### Table of band gaps, crystals of two elements

Calculations with PBE+D4 in the unnamed code were carried out for 12 crystals of two elements. The table gives the resulting band gaps. The column for mean atomic mass requires no calculation of the kind described above. It is determined by the formula.

| crystal | structure | band gap (eV) | mean atomic mass (u) |
|---|---|---|---|
| Al2O3 | C2/m | 4.6 | 20.4 |
| ZnF2 | rutile | 3.5 | 34.5 |
| NiSi2 | fluorite | 0.0 | 38.3 |
| Ge3N4 | P6_3/m | 2.0 | 39.1 |
| BAs | rock salt | 0.0 | 42.9 |
| KBr | rock salt | 4.5 | 59.5 |
| SiSe2 | Ibam | 1.5 | 62.0 |
| HfO2 | P4_2/nmc | 4.7 | 70.2 |
| ZnSe | rock salt | 0.0 | 72.2 |
| PtAl2 | fluorite | 0.0 | 83.0 |
| CsI | rock salt | 3.9 | 129.9 |
| AuI | P4_2/ncm | 1.3 | 161.9 |

The table does not suggest any clear connection between the mean atomic mass and the band gap.